# Volume per atom, maximum zone-centre phonon frequency without LO shift and shear modulus across crystals of three elements

The volume per atom, maximum zone-centre phonon frequency without LO shift and shear modulus below were calculated for 10 crystals of three elements with SevenNet-l3i5, using SevenNet. Unlike the other columns, the mean atomic mass is taken from the formula.

| crystal | volume per atom (Å³) | max. phonon at Γ, no LO shift (cm⁻¹) | shear modulus (GPa) | mean atomic mass (u) |
|---|---|---|---|---|
| Si5Ge6Sn (C2) | 22.94 | 347.93 | 34 | 57.91 |
| GaInN2 (P-4m2) | 13.82 | 595.45 | 66 | 53.14 |
| FeCo3Si4 (R3) | 10.91 | 423.03 | 76 | 43.12 |
| ZnIn2S4 (I-4) | 25.01 | 308.58 | 17 | 60.47 |
| SnTeO4 (Cmmm) | 13.70 | 604.98 | 60 | 51.72 |
| MnFeNi6 (P4/mmm) | 11.08 | 281.86 | 78 | 57.87 |
| Fe5Co3Ni2 (Cmmm) | 11.26 | 268.77 | 75 | 57.34 |
| TiSiO4 (Cmmm) | 9.33 | 793.67 | 134 | 23.32 |
| CuAg5Sn2 (Pmm2) | 18.74 | 138.22 | 12 | 105.04 |
| NbAlW2 (Heusler) | 16.31 | 331.07 | 70 | 121.89 |

The highest shear modulus belongs to TiSiO4 at 134 GPa, the lowest shear modulus to CuAg5Sn2 at 12 GPa. Shear modulus and volume per atom mostly run opposite: a higher shear modulus usually comes with a smaller volume per atom. Not all crystals follow this. NbAlW2 has a higher shear modulus than SnTeO4 (70 GPa against 60 GPa) but a larger volume per atom (16.31 Å³ against 13.70 Å³). Mean shear modulus: 35 GPa for the 3 crystals that contain tin, 74 GPa for the others.